The table below gives the band gap, mean nearest-neighbour distance and formation energy of 8 crystals of space group Cmmm that contain oxygen, which I calculated with r2SCAN in VASP. Note on the table: the mean atomic mass is taken from the formula and is not a calculated quantity. Calculations of this kind do not show whether all of these crystals can be made, and some of them exist only on paper.

| crystal | band gap (eV) | mean nearest-neighbour distance (Å) | formation energy (eV/atom) | mean atomic mass (u) |
|---|---|---|---|---|
| TaVO5 | 0.000 | 1.83 | -2.56 | 44.56 |
| Zn2GeO4 | 1.709 | 1.89 | -1.68 | 38.20 |
| VW3O8 | 0.000 | 1.95 | -2.25 | 60.87 |
| Zr2VWO8 | 0.000 | 1.98 | -3.03 | 45.44 |
| ScTaO4 | 3.046 | 2.00 | -3.46 | 48.32 |
| ZnCdO2 | 0.438 | 2.02 | -1.38 | 52.45 |
| La2LuTaO7 | 3.489 | 2.15 | -3.59 | 67.79 |
| Ba3ZrSn2O9 | 2.933 | 2.24 | -2.90 | 58.98 |

Mean band gap: 0.000 eV for the 3 crystals that contain vanadium, 2.323 eV for the rest. I see a general tendency for band gap and mean nearest-neighbour distance to increase together. Zn2GeO4 and Zr2VWO8 go against this: Zn2GeO4 has the larger band gap of the two (1.709 eV against 0.000 eV), yet its mean nearest-neighbour distance is smaller (1.89 Å against 1.98 Å).